**Crystals of space group Fmm2 that contain platinum and their calculated band gap, lattice parameter b and mean nearest-neighbour distance**

For 6 crystals of space group Fmm2 that contain platinum, we calculated the band gap, lattice parameter b and mean nearest-neighbour distance with r2SCAN, using the unnamed code. The results are collected in the table below.

```
crystal       band gap (eV)    b (Å)  mean nearest-neighbour distance (Å)
Li2Cd2Pd3Pt9          0.000   7.9082                               2.7253
VPdPt                 0.000   7.5696                               2.6751
Cs2PtI3F3             0.733  11.3489                               2.4998
Cs2PtBr3F3            1.843  10.6824                               2.4683
Cs2PtCl3F3            2.358  10.3642                               2.3983
Cs2PtH3F3             3.020   9.2870                               2.0695
```

The mean nearest-neighbour distance and the band gap broadly move in opposite directions: a larger mean nearest-neighbour distance usually goes with a smaller band gap.